Listed are 6 crystals of space group P3_221 that contain oxygen together with their mean nearest-neighbour distance and lattice parameter c. The values were calculated in CP2K 2026.2 with PBE. The mean atomic mass in the table is not a result of the calculations but follows directly from the chemical formula.

```
crystal  mean nearest-neighbour distance (Å)  c (Å)  mean atomic mass (u)
HfO2                                  1.9390  6.747                 70.16
SnO2                                  1.9757  6.400                 50.24
GeO2                                  1.7726  5.766                 34.88
TiO2                                  1.8194  6.315                 26.62
SiO2                                  1.6278  5.473                 20.03
CO2                                   1.4080  4.632                 14.67
```

The mean nearest-neighbour distance ranges from 1.4080 Å for CO2 to 1.9757 Å for SnO2. Taken as a whole, the data suggest that a larger lattice parameter c is usually accompanied by a larger mean nearest-neighbour distance. An exception is HfO2 compared with SnO2: its lattice parameter c is larger, 6.747 Å against 6.400 Å, yet its mean nearest-neighbour distance, 1.9390 Å, is smaller than the 1.9757 Å of SnO2.